Table of band gaps for crystals that contain gallium

The band gaps of 8 crystals that contain gallium are tabulated below. I obtained them from calculations with SCAN, carried out in VASP 6.6.1. The geometries come from an earlier relaxation with PBEsol. I derived the mean atomic mass from each formula. It is not an output of the calculations.

\begin{tabular}{lrrr}
\hline
crystal & structure & band gap (eV) & mean atomic mass (u) \\
\hline
AlGaO3 & R3c & 4.64 & 28.9 \\
Ga3FeO6 & R3 & 1.61 & 36.1 \\
Ga3InO6 & Cm & 2.17 & 42.0 \\
GaInN2 & R3m & 0.48 & 53.1 \\
GaIn2N3 & P-3m1 & 0.86 & 56.9 \\
Al3GaIn3Sb7 & R3m & 0.00 & 96.2 \\
CeGa2Ag2 & I4/mmm & 0.00 & 99.1 \\
GaHg2 & P-62m & 0.00 & 157.0 \\
\hline
\end{tabular}

Mean band gap: 2.81 eV for the 3 crystals that contain oxygen, 0.27 eV for the others. I see a tendency for the band gap to run against the mean atomic mass: where the mean atomic mass is higher, the band gap is mostly smaller. An example against the trend: Ga3InO6 has a higher mean atomic mass than Ga3FeO6, 42.0 u compared with 36.1 u, and still a larger band gap, 2.17 eV compared with 1.61 eV.